Density and maximum zone-centre phonon frequency without LO shift of crystals of four elements

rev-vdW-DF2 calculations in CP2K supply the density and maximum zone-centre phonon frequency without LO shift for the 10 crystals of four elements of this table. Mean atomic masses come from the chemical formulas, not from the calculations.

| crystal | structure | density (g/cm³) | max. phonon at Γ, no LO shift (cm⁻¹) | mean atomic mass (u) |
|---|---|---|---|---|
| Al3SbAsP | Imm2 | 3.47 | 397.4 | 51 |
| ScNbN2Cl2 | P-6m2 | 3.88 | 685.9 | 39 |
| SrPbPI | Pmm2 | 4.17 | 267.2 | 113 |
| GaInSbAs | R3m | 5.24 | 209.4 | 95 |
| Zn2Cd2Te3Se | R3m | 5.45 | 220.1 | 102 |
| InBSbN | P3m1 | 6.05 | 823.7 | 65 |
| GaInSbN | Pmm2 | 6.08 | 494.0 | 80 |
| NbMoSe3S | P3m1 | 6.08 | 376.2 | 76 |
| TaPtSnS6 | P3m1 | 6.22 | 361.5 | 76 |
| WMoTe3Se | P3m1 | 8.14 | 304.0 | 124 |

Of the crystals listed, InBSbN has the highest maximum zone-centre phonon frequency without LO shift, at 823.7 cm⁻¹, and GaInSbAs the lowest, at 209.4 cm⁻¹. In most cases, a crystal with a higher maximum zone-centre phonon frequency without LO shift has a lower mean atomic mass. WMoTe3Se has a higher maximum zone-centre phonon frequency without LO shift than GaInSbAs (304.0 cm⁻¹ against 209.4 cm⁻¹). Its mean atomic mass, at 124 u, is nevertheless higher than the 95 u of GaInSbAs. For the 3 crystals that contain nitrogen, the mean maximum zone-centre phonon frequency without LO shift comes to 667.9 cm⁻¹. For the others it comes to 305.1 cm⁻¹.